## Ionisation energy, electron affinity, surface energy and band gap across films that contain oxygen, calculated values

For 11 films that contain oxygen I calculated the ionisation energy, electron affinity, surface energy and band gap with LDA in CP2K. The results are in the table that follows.

<table>
<tr><th>crystal</th><th>crystal structure</th><th>film</th><th>ionisation energy (eV)</th><th>electron affinity (eV)</th><th>surface energy (J/m²)</th><th>band gap (eV)</th></tr>
<tr><td>SiO2(100)</td><td>rutile</td><td>12.7 Å</td><td>9.02</td><td>4.2</td><td>1.7</td><td>4.9</td></tr>
<tr><td>MgO(110)</td><td>zinc blende</td><td>9.6 Å</td><td>5.49</td><td>2.9</td><td>1.7</td><td>2.6</td></tr>
<tr><td>SiGeO4(100)</td><td>P-42_1m</td><td>6.5 Å</td><td>8.87</td><td>5.6</td><td>1.5</td><td>3.2</td></tr>
<tr><td>KScO2(11-20)</td><td>R-3m</td><td>6.4 Å</td><td>4.28</td><td>1.4</td><td>1.2</td><td>2.9</td></tr>
<tr><td>YPO4(110)</td><td>I4_1/amd</td><td>7.3 Å</td><td>7.64</td><td>3.0</td><td>1.2</td><td>4.6</td></tr>
<tr><td>La2O3(0001)</td><td>P-3m1</td><td>12.1 Å</td><td>5.81</td><td>1.9</td><td>1.0</td><td>4.0</td></tr>
<tr><td>Al2O3(100)</td><td>C2/m</td><td>11.4 Å</td><td>7.16</td><td>2.6</td><td>0.9</td><td>4.5</td></tr>
<tr><td>TiO2(001)</td><td>C2/m</td><td>12.5 Å</td><td>7.25</td><td>4.7</td><td>0.8</td><td>2.5</td></tr>
<tr><td>Ag2O(111)</td><td>Pn-3m</td><td>5.4 Å</td><td>5.70</td><td>5.0</td><td>0.8</td><td>0.7</td></tr>
<tr><td>Mn2As2O7(110)</td><td>C2/m</td><td>15.7 Å</td><td>4.96</td><td>4.5</td><td>0.6</td><td>0.5</td></tr>
<tr><td>SnSO(001)</td><td>P2_13</td><td>5.7 Å</td><td>6.00</td><td>5.6</td><td>0.5</td><td>0.4</td></tr>
</table>

Sorting the table by band gap puts most crystals in a similar order by surface energy, so a larger band gap usually means a higher surface energy. Not every crystal fits. Compared with MgO(110), Al2O3(100) has a larger band gap (4.5 eV versus 2.6 eV) but a lower surface energy (0.9 J/m² versus 1.7 J/m²).